**Computed refractive index, maximum zone-centre phonon frequency without LO shift and volume per atom across crystals of three elements**

Each row below is one of 12 crystals of three elements, with its refractive index, maximum zone-centre phonon frequency without LO shift and volume per atom as calculated by the unnamed code using r2SCAN+D3(BJ).

| crystal | structure | long-wavelength refractive index | max. phonon at Γ, no LO shift (cm⁻¹) | volume per atom (Å³) |
|---|---|---|---|---|
| ZrHf2S6 | P-3m1 | 2.777 | 355.4 | 22.48 |
| GeSiC2 | P-6m2 | 2.773 | 940.5 | 15.02 |
| CuPN2 | I-42d | 2.464 | 1027.5 | 9.45 |
| CdTiO3 | R3c | 2.397 | 800.5 | 11.17 |
| BaCu2O2 | I4_1/amd | 2.366 | 616.0 | 16.19 |
| ScNbO4 | P2/c | 2.233 | 827.2 | 11.53 |
| CdCN2 | R-3m | 2.038 | 2051.8 | 13.06 |
| MgSb2O6 | C2/m | 1.928 | 822.1 | 12.17 |
| LaScO3 | P-6m2 | 1.918 | 662.2 | 18.51 |
| In2Ge2O7 | C2/m | 1.890 | 1026.4 | 12.88 |
| Si3SnO8 | Immm | 1.862 | 954.1 | 8.79 |
| Cs2SiF6 | Fm-3m | 1.410 | 720.9 | 19.08 |

If you sort by refractive index, ZrHf2S6 comes out on top with 2.777, while Cs2SiF6 sits at the bottom with 1.410. The refractive index does not follow the maximum zone-centre phonon frequency without LO shift in any obvious pattern within this set. CuPN2 and In2Ge2O7 have nearly the same maximum zone-centre phonon frequency without LO shift (1027.5 cm⁻¹ and 1026.4 cm⁻¹), but their refractive indices clearly differ: 2.464 against 1.890.